**Calculated band gaps of crystals that contain titanium**

For 10 crystals that contain titanium, the band gaps were obtained from LDA calculations in GPAW with local orbitals and are collected in the following table. The crystal structures had been relaxed beforehand with r2SCAN. The mean atomic mass is included for reference and is derived from the chemical formula rather than from the calculations.

```
crystal             band gap (eV)  mean atomic mass (u)
TiSiO4 (Cc)                   3.9                 23.32
ZrTi2GeO8 (Cm)                2.4                 32.30
ZrTiPb2O6 (P4/mmm)            2.1                 64.95
TiO2 (rutile)                 1.7                 26.62
ZrTiSn2O6 (P4/mmm)            1.5                 47.25
HfTiTe4 (Cmmm)                0.0                122.79
HfTiS4 (Cmmm)                 0.0                 59.10
TiTaSiGe (Pmm2)               0.0                 82.38
HfTiSe4 (Cmmm)                0.0                 90.37
ZrTiCN (P4/mmm)               0.0                 41.28
```

In most cases, the mean atomic mass is lower where the band gap is larger. Contrary to this tendency, ZrTiPb2O6 has a larger band gap than ZrTiCN (2.1 eV against 0.0 eV), while its mean atomic mass is higher (64.95 u against 41.28 u). A mean band gap of 2.3 eV is obtained for the 5 crystals that contain oxygen, and one of 0.0 eV for the remaining crystals.